The 6 crystals that contain zinc in the table come with their mean nearest-neighbour distance and minimum direct gap. These are revPBE+U results from VASP. Note on the mass column: these values come from the formulas, not from the calculations.

| crystal | structure | mean atomic mass (u) | mean nearest-neighbour distance (Å) | minimum direct gap (eV) |
|---|---|---|---|---|
| Zn2TeS | P3m1 | 73 | 2.438 | 0.57 |
| MgZnCd2O4 | P3m1 | 47 | 2.062 | 0.36 |
| Mg3ZnO4 | Pm-3m | 25 | 2.133 | 3.40 |
| Mg3ZnO4 | P4/mmm | 25 | 2.117 | 3.61 |
| Mg3ZnO4 | R-3m | 25 | 2.131 | 3.71 |
| Mg3ZnO4 | Cmmm | 25 | 2.130 | 3.75 |

The table shows no clear link between mean nearest-neighbour distance and mean atomic mass. Of all entries, Zn2TeS has the largest mean nearest-neighbour distance, 2.438 Å. MgZnCd2O4 has the smallest one, 2.062 Å.